This entry covers 18 crystals of four elements. Their volume per atom, formation energy and net spin moment per atom were calculated with PBE, using VASP.

| crystal | structure | volume per atom (Å³) | formation energy (eV/atom) | net moment per atom (μB) |
|---|---|---|---|---|
| Co10B4TeC | I422 | 9.4 | -0.050 | 0.227 |
| Mn2Be6FeNi20 | Fm-3m | 10.4 | -0.108 | 0.486 |
| CaCu3Os4O12 | Im-3 | 10.7 | -0.981 | 0.165 |
| Na2HfCoO4 | C2/m | 11.7 | -2.115 | 0.375 |
| SrNiSi2O6 | C2/c | 11.8 | -2.453 | 0.200 |
| YCrCo8Si4 | I4/mcm | 12.3 | -0.447 | 0.374 |
| La2Fe9Co3P7 | P-6 | 12.5 | -0.649 | 0.052 |
| Ga2FeCo3Mo2 | Pn-3m | 12.8 | -0.069 | 0.596 |
| FeCoNi3Pt3 | Pmm2 | 13.0 | -0.116 | 1.031 |
| Ta3Fe2IrC | Fd-3m | 13.5 | -0.435 | 0.000 |
| Sr2CdReO6 | Fm-3m | 14.4 | -2.000 | 0.100 |
| VGa2NiMo | Cmce | 14.5 | -0.024 | 0.000 |
| La3V2B3C3 | P6_3/m | 16.0 | -0.307 | 0.000 |
| Lu3V8GaRu3 | Pm-3m | 16.4 | 0.164 | 0.000 |
| NbV4GaSn2 | I4/mcm | 16.4 | -0.035 | 0.000 |
| CoPt7GeSn3 | Pm | 16.8 | -0.268 | 0.000 |
| Hf9CrMo3As | P6_3/mmc | 19.9 | -0.246 | 0.000 |
| BaSrCoPb3 | Fddd | 34.1 | -0.171 | 0.000 |

The 5 crystals that contain iron have a mean net spin moment per atom of 0.433 μB. The others have a mean of 0.111 μB. The volume per atom tends to fall as the net spin moment per atom rises. Some crystals do not follow this. FeCoNi3Pt3 has a larger net spin moment per atom than CaCu3Os4O12, at 1.031 μB against 0.165 μB. Yet its volume per atom is larger, at 13.0 Å³ against 10.7 Å³.